## Computed mean nearest-neighbour distance, density of states near the Fermi level and lattice parameter c of selected crystals of space group P4mm that contain phosphorus

This table collects calculated mean nearest-neighbour distance, density of states near the Fermi level and lattice parameter c for 8 crystals of space group P4mm that contain phosphorus. The calculations were carried out in GPAW 26.7.0 with PBEsol.

<table>
<tr><th>crystal</th><th>mean nearest-neighbour distance (Å)</th><th>DOS within 0.2 eV of the Fermi level (states/eV per atom)</th><th>c (Å)</th></tr>
<tr><td>Li2Fe2AsP</td><td>2.369</td><td>0.57</td><td>5.9859</td></tr>
<tr><td>BaSn2AsP</td><td>2.779</td><td>0.50</td><td>6.3367</td></tr>
<tr><td>Cr2Cu2AsP</td><td>2.379</td><td>0.48</td><td>6.3643</td></tr>
<tr><td>NaLiFe2P2</td><td>2.398</td><td>0.45</td><td>6.4487</td></tr>
<tr><td>Li2PbAsP</td><td>2.608</td><td>0.41</td><td>7.1052</td></tr>
<tr><td>BaPd2AsP</td><td>2.629</td><td>0.40</td><td>5.6687</td></tr>
<tr><td>Ca2LaPC</td><td>2.471</td><td>0.11</td><td>5.8777</td></tr>
<tr><td>BaZn2AsP</td><td>2.595</td><td>0.06</td><td>7.1877</td></tr>
</table>

The density of states near the Fermi level and the lattice parameter c do not appear to be related in any obvious way here. Looking at the lattice parameter c, the two ends of the range are BaZn2AsP at 7.1877 Å and BaPd2AsP at 5.6687 Å. It should be remembered that these calculations cannot tell us whether every one of these crystals can be made. Some are known only on paper.